This brief covers 12 crystals that contain oxygen. Their band gap and effective hole mass were calculated with revPBE, run in VASP 6.6.1. All structures were relaxed with PBE before these calculations. The mean atomic mass is fixed by the formula and does not depend on the calculations.

```
crystal     structure  mean atomic mass (u)  band gap (eV)  hole mass (mₑ)
AgBiO2           C2/c                  87.2          1.234             0.6
LaTaPb2O6        C2/m                  83.0          2.094             0.9
GaBiO3           R-3c                  65.3          2.404             1.0
YGaO3            R-3c                  41.3          3.806             1.2
Ba2HfTiO6      P4/mmm                  59.7          2.281             1.3
SiC3O8           P3m1                  16.0          2.132             1.5
InCu7O4          C2/m                  52.0          0.540             1.5
AlGaWO6       P-42_1m                  41.8          1.268             1.8
SiGe3O8          P3m1                  31.2          2.942             2.1
Ba3SrNb2O9   P6_3/mmc                  55.3          3.412             2.5
SiSn3O8          P3m1                  42.7          1.831             3.1
Li7InO4          C2/m                  18.9          0.795             3.1
```

YGaO3 has the largest band gap (3.806 eV), while InCu7O4 has the smallest band gap (0.540 eV). The band gap does not follow the effective hole mass in any clear way here.